This table holds the calculated net spin moment per atom, density and mean nearest-neighbour distance of 8 crystals of space group R3 that contain oxygen. The calculations were done in GPAW at the PBE level. No calculation is involved in the mean atomic mass. It is fixed by the formula.

```
crystal,net moment per atom (μB),mean atomic mass (u),density (g/cm³),mean nearest-neighbour distance (Å)
Co3PO4F3,0.818,29.89,3.329,1.77
Ti3AlO6,0.142,26.66,4.339,1.96
MgTi2CoO6,0.300,27.50,4.356,1.92
YTi3O6,0.292,32.85,4.722,2.03
Ti2CoNiO6,0.500,30.94,4.967,1.92
TiMn2SnO6,0.000,37.24,5.285,2.01
Fe3TeO6,0.420,39.11,5.700,2.02
AlFeBiAsO6,0.500,46.27,6.012,1.90
```

The net spin moment per atom is largest for Co3PO4F3 (0.818 μB) and smallest for TiMn2SnO6 (0.000 μB). On the whole, a larger mean nearest-neighbour distance tends to come with a smaller net spin moment per atom. An exception: YTi3O6 has a mean nearest-neighbour distance of 2.03 Å and TiMn2SnO6 one of 2.01 Å, so the mean nearest-neighbour distance of YTi3O6 is larger. Even so, the net spin moment per atom of YTi3O6 (0.292 μB) is larger than that of TiMn2SnO6 (0.000 μB). Compare Fe3TeO6 with Ti3AlO6 as well: with 2.02 Å against 1.96 Å, Fe3TeO6 has the larger mean nearest-neighbour distance, but with 0.420 μB against 0.142 μB, its net spin moment per atom is larger. TiMn2SnO6 has a mean nearest-neighbour distance of 2.01 Å and Fe3TeO6 one of 2.02 Å, nearly the same. The net spin moment per atom, however, comes out as 0.000 μB for TiMn2SnO6 and 0.420 μB for Fe3TeO6. The mean net spin moment per atom is 0.247 μB for the 5 crystals that contain titanium and 0.579 μB for all others.